## Table of density of states near the Fermi level, net spin moment per atom and degree of spin polarisation near the Fermi level for crystals that contain nickel

For 16 crystals that contain nickel, the table gives the density of states near the Fermi level, net spin moment per atom and degree of spin polarisation near the Fermi level. The values come from calculations with MS2, carried out in VASP. Before these calculations, the structures were relaxed with PBE. No calculation enters the mean atomic mass. It is derived from the formula of each crystal.

| crystal | DOS within 0.2 eV of the Fermi level (states/eV per atom) | net moment per atom (μB) | degree of spin polarisation (%) | mean atomic mass (u) |
|---|---|---|---|---|
| FeNi (CsCl type) | 1.090 | 1.80 | 70 | 57 |
| FeNi (R-3m) | 0.941 | 1.72 | 68 | 57 |
| Nb2Ni3Ag (R-3m) | 0.885 | 0.55 | 27 | 78 |
| CrFeNi3Pt3 (P-4m2) | 0.824 | 1.15 | 29 | 109 |
| FeNi (P4mm) | 0.690 | 1.70 | 54 | 57 |
| FeNi3 (Cu3Au type) | 0.612 | 1.33 | 56 | 58 |
| MnNiGeSn (F-43m) | 0.603 | 1.13 | 6 | 76 |
| CoNi2PtB2 (Fmm2) | 0.591 | 0.22 | 8 | 66 |
| NiAg (R-3m) | 0.571 | 0.48 | 51 | 83 |
| FeCoNi2B2 (Fmm2) | 0.534 | 0.67 | 40 | 42 |
| MnAlNiSn (F-43m) | 0.518 | 0.96 | 16 | 65 |
| Co2Ni2SiGe (P3m1) | 0.482 | 0.37 | 14 | 56 |
| MnInNiSn (F-43m) | 0.437 | 1.02 | 36 | 87 |
| MnGaNiSn (F-43m) | 0.369 | 1.00 | 43 | 76 |
| Al2CoNi (P4/mmm) | 0.274 | 0.27 | 26 | 43 |
| CoNiRu2Si4 (Pm) | 0.204 | 0.04 | 26 | 54 |

The net spin moment per atom is largest for FeNi (CsCl type) (1.80 μB). It is smallest for CoNiRu2Si4 (0.04 μB). On the whole, the crystals with the larger net spin moment per atom are also those with the higher density of states near the Fermi level. One exception is MnGaNiSn. Its net spin moment per atom of 1.00 μB exceeds the 0.22 μB of CoNi2PtB2, but its density of states near the Fermi level (0.369 states/eV per atom) is lower than that of CoNi2PtB2 (0.591 states/eV per atom). The 5 crystals that contain cobalt have a mean net spin moment per atom of 0.31 μB. The others average 1.17 μB.